Below are the electron affinity, ionisation energy, mean nearest-neighbour distance and surface energy of 17 films that contain phosphorus. Every value was computed with PBEsol using GPAW 26.7.0.

| crystal | crystal structure | film | electron affinity (eV) | ionisation energy (eV) | mean nearest-neighbour distance (Å) | surface energy (J/m²) |
|---|---|---|---|---|---|---|
| BP(10-10) | wurtzite | 13.8 Å | 4.54 | 4.9 | 1.92 | 1.7 |
| B3AsP2(11-20) | P3m1 | 6.5 Å | 5.11 | 5.6 | 1.93 | 1.9 |
| In2PN(11-20) | P3m1 | 5.7 Å | 4.63 | 5.2 | 2.21 | 0.7 |
| PtP2(001) | Pa-3 | 5.7 Å | 4.93 | 5.4 | 2.21 | 1.4 |
| ZnSiP2(11-20) | P3m1 | 7.5 Å | 4.71 | 5.2 | 2.23 | 0.6 |
| AgP2(001) | P2_1/c | 10.7 Å | 5.12 | 5.2 | 2.26 | 1.1 |
| AlP(10-10) | wurtzite | 16.7 Å | 3.98 | 5.7 | 2.34 | 0.9 |
| Al5InP6(010) | Cm | 11.7 Å | 4.53 | 5.7 | 2.36 | 1.0 |
| AlInP2(010) | Cm | 6.0 Å | 4.43 | 5.6 | 2.39 | 0.8 |
| Al6SbAs2P3(100) | C2 | 12.0 Å | 4.50 | 5.3 | 2.40 | 0.9 |
| Al3As2P(100) | I-4m2 | 6.0 Å | 5.19 | 5.4 | 2.40 | 0.9 |
| AlIn2Sb2P(010) | Cm | 4.4 Å | 3.69 | 5.1 | 2.49 | 0.5 |
| Cd2PI(11-20) | P3m1 | 8.7 Å | 3.94 | 5.3 | 2.56 | 0.3 |
| In3As2P(11-20) | P3m1 | 8.5 Å | 4.04 | 5.0 | 2.57 | 0.6 |
| In3SbAsP(100) | Imm2 | 10.9 Å | 4.18 | 4.7 | 2.61 | 0.5 |
| K4ZnAsP(11-20) | R3m | 14.1 Å | 2.39 | 2.9 | 2.79 | 0.3 |
| Rb4PCl(100) | Pmn2_1 | 10.7 Å | 1.91 | 2.0 | 3.23 | 0.2 |

- The surface energy is highest for B3AsP2(11-20) and lowest for Rb4PCl(100), at 1.9 J/m² and 0.2 J/m² respectively.
- Crystals with a higher surface energy mostly show a smaller mean nearest-neighbour distance, with some exceptions.
- Comparing Al5InP6(010) and In2PN(11-20) shows an exception. The surface energy is higher for Al5InP6(010) (1.0 J/m²) than for In2PN(11-20) (0.7 J/m²). The mean nearest-neighbour distance, however, is larger for Al5InP6(010) (2.36 Å) than for In2PN(11-20) (2.21 Å).